Calculated mean nearest-neighbour distance, band gap and electron affinity of films that contain strontium

Listed here are 6 films that contain strontium together with their mean nearest-neighbour distance, band gap and electron affinity, each obtained from a WC calculation in SIESTA.

| crystal | crystal structure | film | mean nearest-neighbour distance (Å) | band gap (eV) | electron affinity (eV) |
|---|---|---|---|---|---|
| BaSrTe2(110) | – | 10 Å, Sr at the surface | 3.27 | 2.1 | 2.0 |
| Sr2PbSe3(001) | – | 9 Å, Sr at the surface | 3.04 | 1.3 | 2.8 |
| SrCuSb(11-20) | P6_3/mmc | 4.5 Å | 2.70 | 1.3 | 2.4 |
| SrF2(311) | fluorite | 10.4 Å | 2.37 | 5.8 | 0.8 |
| SrTe(110) | rock salt | 4.8 Å | 3.14 | 2.8 | 1.6 |
| Sr2SnO4(110) | Cmce | 7.8 Å | 2.13 | 2.4 | 2.5 |

The electron affinity ranges from 0.8 eV for SrF2(311) to 2.8 eV for Sr2PbSe3(001). In general, the electron affinity tends to be smaller where the band gap is larger, though not in every case. For Sr2SnO4(110) (band gap 2.4 eV, electron affinity 2.5 eV) and BaSrTe2(110) (band gap 2.1 eV, electron affinity 2.0 eV), the tendency fails: the larger band gap belongs to Sr2SnO4(110), yet its electron affinity is larger.